The table below lists the volume per atom and formation energy of 9 crystals of four elements, all calculated with PBEsol in GPAW.

<table>
<tr><th>crystal</th><th>structure</th><th>volume per atom (Å³)</th><th>formation energy (eV/atom)</th></tr>
<tr><td>PtRuSiGe</td><td>Pmn2_1</td><td>14.6</td><td>-0.5712</td></tr>
<tr><td>LaScTa2O8</td><td>Cm</td><td>13.3</td><td>-3.1791</td></tr>
<tr><td>NiAg10PdSn4</td><td>Fmm2</td><td>17.4</td><td>-0.0692</td></tr>
<tr><td>MnAu2SnS4</td><td>I-42m</td><td>22.4</td><td>-0.1763</td></tr>
<tr><td>SiGe2SnO8</td><td>Pm</td><td>9.7</td><td>-1.9372</td></tr>
<tr><td>MgZrAlRu</td><td>F-43m</td><td>16.8</td><td>-0.2727</td></tr>
<tr><td>TiAlAgIr</td><td>F-43m</td><td>15.0</td><td>-0.4977</td></tr>
<tr><td>Ba3Ti2NbO9</td><td>Cmmm</td><td>13.0</td><td>-3.1235</td></tr>
<tr><td>VMnInB2</td><td>C2/m</td><td>10.7</td><td>-0.3056</td></tr>
</table>

Crystals with a larger volume per atom tend to have a higher formation energy as well, though not in every case. The trend does not hold for PtRuSiGe and VMnInB2. PtRuSiGe has a larger volume per atom than VMnInB2 (14.6 Å³ and 10.7 Å³). Its formation energy of -0.5712 eV/atom is still lower than the -0.3056 eV/atom of VMnInB2.

If you sort by volume per atom, MnAu2SnS4 comes out on top with 22.4 Å³, while SiGe2SnO8 sits at the bottom with 9.7 Å³. If you split the table, the 3 crystals that contain oxygen come to a mean volume per atom of 12.0 Å³, compared with 16.1 Å³ for the rest.